Work function and density of states near the Fermi level across sheets that contain tungsten

Table below has 6 sheets that contain tungsten. Columns: work function and density of states near the Fermi level. All values calculated with PBEsol in SIESTA.

```json
[
  {"crystal": "TaWTe4", "work function (eV)": 5.0, "DOS within 0.2 eV of the Fermi level (states/eV per atom)": 0.66},
  {"crystal": "CrWGe2Te6", "work function (eV)": 4.5, "DOS within 0.2 eV of the Fermi level (states/eV per atom)": 0.77},
  {"crystal": "TaWSe4", "work function (eV)": 5.5, "DOS within 0.2 eV of the Fermi level (states/eV per atom)": 0.53},
  {"crystal": "W4Te7S", "work function (eV)": 4.3, "DOS within 0.2 eV of the Fermi level (states/eV per atom)": 0.23},
  {"crystal": "TaWS4", "work function (eV)": 6.0, "DOS within 0.2 eV of the Fermi level (states/eV per atom)": 0.41},
  {"crystal": "HfWSe4", "work function (eV)": 5.0, "DOS within 0.2 eV of the Fermi level (states/eV per atom)": 0.55}
]
```

TaWS4 has the largest work function in the table, 6.0 eV. W4Te7S has the smallest, 4.3 eV. Sorting by work function says little about density of states near the Fermi level here.